# Comparing minimum optical phonon frequency and bulk modulus across crystals of space group P-6m2

We used MACE with MACE-MPA-0 to calculate the minimum optical phonon frequency and bulk modulus of 14 crystals of space group P-6m2. The table shows what came out.

\begin{tabular}{lrr}
\hline
crystal & min. optical phonon at Γ (cm⁻¹) & bulk modulus (GPa) \\
\hline
Ga2CO & -254.54 & 163 \\
TiCo4Ge & -129.42 & 199 \\
Ni2Pt2SiGe & -115.06 & 191 \\
Zn2TeSe & 27.10 & 62 \\
CaMg4Mn & 32.32 & 30 \\
LiAl7 & 34.73 & 67 \\
KZn4SbO3 & 39.00 & 52 \\
RuMoCN & 41.29 & 288 \\
Nb4ZnPbC2 & 47.57 & 138 \\
Cu6RhIr & 68.18 & 157 \\
Cu2SnBi & 72.35 & 65 \\
Ti4AlInP2 & 80.75 & 114 \\
ScTi6Nb & 81.29 & 128 \\
Sc5GaN6 & 118.03 & 156 \\
\hline
\end{tabular}

Of all the crystals in the table, Sc5GaN6 has the highest minimum optical phonon frequency (118.03 cm⁻¹) and Ga2CO the lowest (−254.54 cm⁻¹). Knowing the minimum optical phonon frequency of a crystal in this table does not tell us much about its bulk modulus. If a frequency in the phonon table is below zero, it should be read as imaginary. This means the structure in this form is not stable. Whether all of these crystals can be made is not something these calculations answer, and a few exist only on paper.